## Calculated surface energy and mean nearest-neighbour distance for films with (11-20) faces

For 11 films with (11-20) faces, the surface energy and mean nearest-neighbour distance were calculated with PET-OMat-S using UPET, and the results are given below.

| crystal | crystal structure | film | surface energy (J/m²) | mean nearest-neighbour distance (Å) |
|---|---|---|---|---|
| TiAl3Cu(11-20) | P3m1 | 8.3 Å | 1.250 | 2.59 |
| RhRu(11-20) | R-3m | 5.3 Å | 2.622 | 2.57 |
| Al2Ga3Sb2As3(11-20) | R3m | 8.3 Å | 0.492 | 2.51 |
| Ni4PdPt2(11-20) | R3m | 5.3 Å | 2.026 | 2.47 |
| FeNi(11-20) | R-3m | 3.8 Å | 2.304 | 2.37 |
| AlP(11-20) | wurtzite | 11.7 Å | 0.803 | 2.35 |
| GaCuSeS(11-20) | P3m1 | 5.9 Å | 0.203 | 2.32 |
| TaN(11-20) | WC type | 10.2 Å | 2.579 | 2.17 |
| SiPbC2(11-20) | P3m1 | 8.5 Å | 0.886 | 2.00 |
| SiSnC2(11-20) | R3m | 6.7 Å | 1.774 | 1.91 |
| GaAlN2(11-20) | P3m1 | 4.8 Å | 2.016 | 1.85 |

The highest surface energy was found for RhRu(11-20), at 2.622 J/m². The lowest surface energy belonged to GaCuSeS(11-20), at 0.203 J/m². Comparing surface energy with mean nearest-neighbour distance for these crystals gave no clear tendency in either direction. The 3 crystals that contain gallium had a mean surface energy of 0.904 J/m², the others one of 1.780 J/m².